**Shear modulus, Poisson's ratio and mean nearest-neighbour distance of crystals of space group C2**

This table gathers calculated values of shear modulus, Poisson's ratio and mean nearest-neighbour distance for 16 crystals of space group C2. The calculations used PET-MAD-S 1.6 and were run in UPET.

| crystal | shear modulus (GPa) | Poisson's ratio | mean nearest-neighbour distance (Å) |
|---|---|---|---|
| Al5As2P3 | 44.4 | 0.25 | 2.391 |
| Al3In4As7 | 31.3 | 0.28 | 2.517 |
| In2Au2SeS3 | 12.4 | 0.27 | 2.408 |
| In2Cu2SeS3 | 23.3 | 0.34 | 2.364 |
| ZnCu3SiSn3P8 | 27.4 | 0.34 | 2.313 |
| Nb3WSi2 | 114.1 | 0.24 | 2.572 |
| Ti2VCN2 | 156.3 | 0.25 | 2.076 |
| Mg2Ag4GeSnSe8 | 12.0 | 0.38 | 2.524 |
| In2Ag2SeS3 | 11.0 | 0.40 | 2.509 |
| Mg2GeSnAs2P2 | 27.2 | 0.30 | 2.449 |
| ZrTaSi2Ge2 | 96.3 | 0.21 | 2.633 |
| Cd4GeSn3As8 | 23.8 | 0.31 | 2.576 |
| Zn3CuSiSn3P8 | 39.5 | 0.27 | 2.346 |
| B5As2P3 | 141.8 | 0.15 | 1.985 |
| Al2In2SeS5 | 35.2 | 0.32 | 2.465 |
| Al2In2Se3S3 | 30.4 | 0.33 | 2.475 |

The shear modulus is highest for Ti2VCN2 (156.3 GPa) and lowest for In2Ag2SeS3 (11.0 GPa). Crystals with a higher shear modulus tend to have a lower Poisson's ratio. Compare Al2In2Se3S3 and In2Au2SeS3: the shear modulus is higher for Al2In2Se3S3 (30.4 GPa against 12.4 GPa), while the Poisson's ratio of Al2In2Se3S3 is higher (0.33 against 0.27).